### Grüneisen parameter, elastic constant C12 and refractive index for a set of crystals that contain potassium

All values in the table are calculated. They cover the Grüneisen parameter, elastic constant C12 and refractive index of 6 crystals that contain potassium and come from PBE runs in Quantum ESPRESSO 7.5.

```
crystal                   Grüneisen parameter at 300 K  C12 (GPa)  long-wavelength refractive index
KF (rock salt)                                     1.6       14.2                              1.40
KMgF3 (cubic perovskite)                           1.4       38.7                              1.44
RbKMg2F6 (Fm-3m)                                   1.5       40.6                              1.46
KCl (rock salt)                                    1.6        6.3                              1.51
KZnF3 (cubic perovskite)                           1.3       47.8                              1.54
KI (rock salt)                                     1.6        3.9                              1.68
```

The Grüneisen parameter generally runs against the elastic constant C12: where one is higher, the other is usually smaller. Compare RbKMg2F6 and KMgF3: 40.6 GPa against 38.7 GPa for the elastic constant C12, but 1.5 against 1.4 for the Grüneisen parameter, so the Grüneisen parameter of RbKMg2F6 is larger despite its higher elastic constant C12. Of these crystals, KZnF3 has the highest elastic constant C12, at 47.8 GPa, whilst KI has the lowest elastic constant C12, at 3.9 GPa.